12 crystals that contain bromine are listed below with their density and volume per atom. All values were calculated with PET-MAD-S 1.6 in UPET 0.3.1.

| crystal | density (g/cm³) | volume per atom (Å³) |
|---|---|---|
| RbIBr2 (P4/mmm) | 2.70 | 57.13 |
| CsPbBrCl2 (P4/mmm) | 4.25 | 38.32 |
| Cs2Na2PBr (P4mm) | 3.33 | 35.15 |
| Ba2MgBr6 (P-3m1) | 4.20 | 34.17 |
| In2BrCl (P4/mmm) | 4.85 | 29.54 |
| Cd3Br3ClF2 (Fmm2) | 4.10 | 29.26 |
| KTiPBr2 (P-6m2) | 3.26 | 28.32 |
| Na8Tl2Br2Cl7F (Pm) | 3.56 | 23.75 |
| Ac2AsH2Br (P-3m1) | 7.38 | 22.91 |
| PbBrF (P4/nmm) | 7.53 | 22.50 |
| La2Br3F3 (P-6) | 5.42 | 21.99 |
| Li4BrCl3 (Pm-3m) | 2.51 | 17.71 |

For RbIBr2 the volume per atom is 57.13 Å³, the largest volume per atom listed. For Li4BrCl3 it is 17.71 Å³, the smallest volume per atom listed. Sorting by the density gives no recognizable order in the volume per atom. Density equals the mean atomic mass divided by the volume per atom. With mass in u and volume in Å³, multiply by 1.6605 to get g/cm³.

These calculations do not show whether all of these crystals can be made. Some exist only on paper.